A table of band gap, electron affinity and ionisation energy for films that contain sulfur

The table below collects the band gap, electron affinity and ionisation energy of 11 films that contain sulfur, all of them calculated with r2SCAN in VASP 6.6.1. The crystal structures used here had been relaxed beforehand with PBEsol.

```
crystal             crystal structure                    film  band gap (eV)  electron affinity (eV)  ionisation energy (eV)
Si5S2O8(001)                        –   9 Å, S at the surface           3.41                     4.0                    7.37
AlPS4(100)                        I-4                  11.1 Å           2.28                     4.5                    6.76
MgS(10-10)                     P6_3mc                   6.9 Å           3.73                     2.8                    6.52
AlAgSeS(010)                       Cc                   4.1 Å           2.95                     3.4                    6.34
MgZnSeS(11-20)                    R3m                   8.0 Å           3.03                     3.3                    6.29
ZrTiS4(010)                    P2_1/m                   7.3 Å           1.16                     5.1                    6.23
Cd2HgSe2S(100)                   Imm2                   4.3 Å           1.84                     4.0                    5.83
Hg5Si2Ge3S5(11-20)                  –  9 Å, Si at the surface           0.72                     4.6                    5.34
Pb2SeS(11-20)                    R-3m                   8.5 Å           1.46                     3.3                    4.80
GeSnTeS(11-20)                    R3m                   6.2 Å           0.46                     4.1                    4.55
Sn2TeS(010)                        Cm                   6.4 Å           0.21                     4.1                    4.32
```

- Comparing the band gap with the ionisation energy, one finds that the two mostly rise together, a larger band gap going with a higher ionisation energy in most of the table.
- A departure from this tendency is seen for MgZnSeS(11-20) and AlPS4(100). Of the two, MgZnSeS(11-20) has the larger band gap, 3.03 eV compared with 2.28 eV, whereas its ionisation energy, 6.29 eV, is lower than the 6.76 eV of AlPS4(100).
- The largest band gap in the table belongs to MgS(10-10) and the smallest to Sn2TeS(010), the two values being 3.73 eV and 0.21 eV.